## A table of net spin moment per atom and band gap on the k-point mesh for crystals that contain vanadium

The following table gives 6 crystals that contain vanadium together with their net spin moment per atom and band gap on the k-point mesh, as obtained from r2SCAN calculations run in VASP. The structures themselves come from an earlier relaxation with PBE+U, not from the method used for the properties. Gaps under 0.1 eV are given as zero.

```
crystal,net moment per atom (μB),gap on the k-point mesh (eV)
Rb3YV2O8 (P-3m1),0.00,3.5
Cs2VCuO4 (Cmc2_1),0.00,1.9
CaLa2VO6 (R-3),0.10,0.7
V3Tl2BiO8 (C2/m),0.00,0.1
VMnTc2O8 (Cmcm),0.66,0.0
LuV4Cr3O12 (C2/m),0.15,0.0
```

If you sort the table by band gap on the k-point mesh, you will find that a larger band gap on the k-point mesh generally means a smaller net spin moment per atom. CaLa2VO6 and V3Tl2BiO8 are an example that does not fit. Although the band gap on the k-point mesh of CaLa2VO6 is larger (0.7 eV, versus 0.1 eV for V3Tl2BiO8), its net spin moment per atom is larger (0.10 μB, versus 0.00 μB).